Using Quantum ESPRESSO 7.5 and PBEsol, I worked out the effective electron masses of 14 crystals that contain cadmium. The results are gathered in the table. All structures were first relaxed with PBE, and the calculations start from those. The mean atomic mass is not a result of the calculations. I read it off the formula.

| crystal | structure | mean atomic mass (u) | electron mass (mₑ) |
|---|---|---|---|
| Sc2CdS4 | I-4 | 47 | 0.79 |
| MgZn5Cd2Te8 | P3m1 | 100 | 0.08 |
| Mg2Cd2Te3Se | Pmm2 | 92 | 0.11 |
| Zn4CdS5 | R3m | 53 | 0.15 |
| MgZn5Cd2S8 | P3m1 | 52 | 0.16 |
| CdPbTeSe | P3m1 | 132 | 0.16 |
| MgZnCdTe3 | P3m1 | 97 | 0.09 |
| MgZnCdS3 | P3m1 | 50 | 0.17 |
| Al2CdS4 | I-4 | 42 | 0.25 |
| MgZn5Cd2Se8 | P3m1 | 75 | 0.08 |
| CdCO3 | R-3c | 34 | 0.56 |
| MgCdS2 | R-3m | 50 | 0.28 |
| Li2CdSiO4 | C222_1 | 27 | 0.47 |
| Mg3Cd3Se5S | P3m1 | 70 | 0.13 |

Splitting the table in two, I get a mean effective electron mass of 0.14 mₑ for the 8 crystals that contain magnesium and of 0.40 mₑ for the rest. The mean atomic mass and the effective electron mass largely move against each other: the higher the one, the smaller the other, as a rule. CdPbTeSe and MgZn5Cd2Se8 break the pattern. With 132 u, CdPbTeSe has the higher mean atomic mass (against 75 u for MgZn5Cd2Se8), while its effective electron mass of 0.16 mₑ is larger than the 0.08 mₑ of MgZn5Cd2Se8. Whether each of these crystals can be made is not something these calculations reveal, and some of them are known only on paper.